Values of volume per atom, Poisson's ratio, linear thermal expansion coefficient at 300 K and longitudinal speed of sound for crystals that contain lead

This table covers 6 crystals that contain lead. For each crystal it gives volume per atom, Poisson's ratio, linear thermal expansion coefficient at 300 K and longitudinal speed of sound, as calculated with PET-OMAD-S in UPET 0.3.1.

| crystal | structure | volume per atom (Å³) | Poisson's ratio | linear thermal expansion at 300 K (×10⁻⁶/K) | longitudinal speed of sound (km/s) |
|---|---|---|---|---|---|
| Ca2Pb | antifluorite | 35.538 | 0.28 | 31.6 | 3.2 |
| SrPb | Cmcm | 35.399 | 0.25 | 21.7 | 2.6 |
| MgPbTeSe | R3m | 26.868 | 0.28 | 18.3 | 3.5 |
| MgPb2Se3 | P-3m1 | 25.651 | 0.27 | 15.4 | 3.4 |
| CdPbSe2 | R-3m | 25.184 | 0.32 | 21.1 | 3.4 |
| Mg3PbSe4 | Pm-3m | 22.815 | 0.25 | 24.0 | 4.2 |

The volume per atom and the longitudinal speed of sound tend to move in opposite directions in this table. The tendency fails for MgPbTeSe and CdPbSe2. The volume per atom is 26.868 Å³ for MgPbTeSe and 25.184 Å³ for CdPbSe2. The longitudinal speed of sound is 3.5 km/s for MgPbTeSe and 3.4 km/s for CdPbSe2, so that of MgPbTeSe is higher. The volume per atom ranges from 22.815 Å³ for Mg3PbSe4 to 35.538 Å³ for Ca2Pb. The mean volume per atom is 25.111 Å³ for crystals that contain magnesium. There are 3 of them. The remaining crystals average 32.040 Å³.